**Table of work function and density of states near the Fermi level for films with (001) faces**

The table lists the work function and density of states near the Fermi level of 16 films with (001) faces, all calculated with LDA in SIESTA. Before these calculations, all structures were relaxed with a different method, PBEsol.

\begin{tabular}{lrrrr}
\hline
crystal & crystal structure & film & work function (eV) & DOS within 0.2 eV of the Fermi level (states/eV per atom) \\
\hline
ZrN(001) & rock salt & 9.1 Å & 2.27 & 0.4 \\
ScGe(001) & Cmcm & 16.8 Å & 3.66 & 0.5 \\
TiSiGe(001) & C2/c & 4.3 Å & 3.92 & 0.8 \\
MoGe2(001) & Pnma & 4.3 Å & 4.08 & 0.8 \\
Ta2NbC3(001) & Immm & 9.4 Å & 4.09 & 0.4 \\
Al9Rh2(001) & P2\_1/c & 8.6 Å & 4.34 & 0.4 \\
NiSi(001) & – & 14 Å, Ni at the surface & 4.48 & 0.4 \\
CoReSi2(001) & P2\_1 & 9.3 Å & 4.51 & 0.8 \\
Fe2Si(001) & I4/mmm & 17.6 Å & 4.56 & 0.9 \\
WMo2(001) & Fmmm & 6.7 Å & 4.63 & 0.9 \\
CoPdGe2(001) & P2\_1 & 14.6 Å & 4.70 & 0.6 \\
Fe2MoB4(001) & Immm & 6.3 Å & 4.75 & 0.7 \\
PtSi(001) & Pnma & 11.8 Å & 4.83 & 0.3 \\
CoPdSi2(001) & P2\_1 & 9.2 Å & 4.91 & 0.6 \\
CoNi2Si6(001) & Immm & 22.6 Å & 4.93 & 0.2 \\
IrSi(001) & Pnma & 6.3 Å & 5.04 & 0.4 \\
\hline
\end{tabular}

IrSi(001) has the largest work function in the table, 5.04 eV, and ZrN(001) has the smallest, at 2.27 eV. Sorting by work function leaves the density of states near the Fermi level without a recognisable pattern. For WMo2(001) and CoPdGe2(001), the work functions almost match at 4.63 eV and 4.70 eV, yet the densities of states near the Fermi level are clearly apart, 0.9 states/eV per atom against 0.6 states/eV per atom.